# Computed density of states near the Fermi level, mean nearest-neighbour distance and density for crystals of three elements

Using VASP 6.6.1 with r2SCAN, the density of states near the Fermi level, mean nearest-neighbour distance and density were computed for 13 crystals of three elements. The table below summarises the results. No calculation was needed for the mean atomic mass, which was derived from the formula of each crystal.

```
crystal   structure  DOS within 0.2 eV of the Fermi level (states/eV per atom)  mean atomic mass (u)  mean nearest-neighbour distance (Å)  density (g/cm³)
HfOsSi        P-62m                                                      0.406                 132.3                                2.567             14.1
Ga4NiIr3      Im-3m                                                      0.519                 114.3                                2.602             14.0
AgAuO        P4/mmm                                                      0.223                 106.9                                2.242             11.1
NbCo2Pt     Heusler                                                      0.861                 101.5                                2.624             12.1
ZnCuTe2        P3m1                                                      0.488                  96.0                                2.575              6.0
TaNb2N3        Immm                                                      0.445                  68.1                                2.174             10.5
Nb4AsP3          C2                                                      0.111                  67.4                                2.545              6.9
ScSi4Sn3      Pm-3m                                                      0.581                  64.2                                2.804              4.8
AlFe2Mo     Heusler                                                      0.810                  58.7                                2.517              7.9
TiMo3N4       P-6m2                                                      0.424                  49.0                                2.142              8.2
TiVN2          C2/m                                                      0.325                  31.7                                2.026              5.8
Si3GeC2        Imm2                                                      0.126                  30.2                                1.984              3.8
TiHS2          Cmcm                                                      0.394                  28.2                                2.022              3.1
```

On the whole, where the mean atomic mass was higher, the mean nearest-neighbour distance was larger too. One exception was AgAuO, whose mean atomic mass of 106.9 u was higher than the 64.2 u of ScSi4Sn3, while its mean nearest-neighbour distance, 2.242 Å, was smaller than that of ScSi4Sn3, 2.804 Å. The mean nearest-neighbour distance ranged from 1.984 Å for Si3GeC2 to 2.804 Å for ScSi4Sn3.